Ionisation energy and electron affinity: calculated values for sheets that contain antimony

For 11 sheets that contain antimony, the ionisation energy and electron affinity were calculated with PBEsol in VASP. The results are listed in the table below.

```
crystal	ionisation energy (eV)	electron affinity (eV)
Sb2As2Te3S3	4.80	4.6
AlBSb2	4.87	4.2
Bi2Sb2Te4SeS	5.13	4.5
GeBiSbS4	5.74	5.0
Bi4Sb2Se9	5.58	5.1
ScSbTe2S	5.01	4.8
Bi2Sb2Te3Se3	5.23	4.9
BiSb3Te2Se4	5.55	4.7
ScSbSe3	5.53	5.0
Sb2BrClO2	6.68	4.9
ScSbTe3	5.24	4.9
```

- Sorted by electron affinity, the crystals fall roughly into the same order by ionisation energy. A larger electron affinity usually comes with a higher ionisation energy.
- Bi2Sb2Te3Se3 and BiSb3Te2Se4 run against this tendency. Although the electron affinity of Bi2Sb2Te3Se3 is larger, 4.9 eV as against 4.7 eV, its ionisation energy (5.23 eV) is lower than that of BiSb3Te2Se4 (5.55 eV).
- Another exception is ScSbSe3. Its electron affinity of 5.0 eV is larger than the 4.9 eV of Sb2BrClO2, yet its ionisation energy, 5.53 eV, is lower than that of Sb2BrClO2 (6.68 eV).
- Among the 6 crystals that contain tellurium, the ionisation energy averages 5.16 eV, and among the others it averages 5.68 eV.